## Calculated ionisation energy, electron affinity and minimum direct gap of films with (11-20) faces

The values in this table come from HSE06@PBE calculations in GPAW and cover the ionisation energy, electron affinity and minimum direct gap of 10 films with (11-20) faces. All calculations use structures relaxed beforehand with PBEsol.

| crystal | crystal structure | film | ionisation energy (eV) | electron affinity (eV) | minimum direct gap (eV) |
|---|---|---|---|---|---|
| Na3LiS4(11-20) | P-6m2 | 4.3 Å | 4.559 | 1.8 | 2.8 |
| ZnSe(11-20) | wurtzite | 4.0 Å | 6.706 | 3.0 | 3.8 |
| NaNbO3(11-20) | R3c | 11.0 Å | 7.674 | 3.3 | 4.4 |
| MgZnO2(11-20) | P3m1 | 8.2 Å | 7.213 | 3.3 | 3.9 |
| ZnCdSe2(11-20) | P3m1 | 6.2 Å | 6.462 | 3.6 | 2.8 |
| MgZn3O4(11-20) | P3m1 | 4.9 Å | 7.308 | 3.7 | 3.7 |
| CdHgS2(11-20) | R3m | 4.1 Å | 6.319 | 3.8 | 2.5 |
| Ge2TeS(11-20) | R3m | 6.0 Å | 5.011 | 4.0 | 1.1 |
| Al2GaP3(11-20) | P3m1 | 5.8 Å | 6.075 | 4.9 | 1.3 |
| CsBiF6(11-20) | – | 8 Å, F at the surface | 11.551 | 6.0 | 5.6 |

Of all entries, CsBiF6(11-20) reaches the highest ionisation energy (11.551 eV), while Na3LiS4(11-20) shows the lowest (4.559 eV). Where the minimum direct gap is larger, the ionisation energy is mostly higher too. Counter to this tendency, the ionisation energy of Na3LiS4(11-20) (4.559 eV) is lower than that of Al2GaP3(11-20) (6.075 eV), even though the minimum direct gap of Na3LiS4(11-20) is larger (2.8 eV vs 1.3 eV). For the 3 crystals that contain sulfur, the mean ionisation energy comes to 5.296 eV. The remaining crystals average 7.570 eV.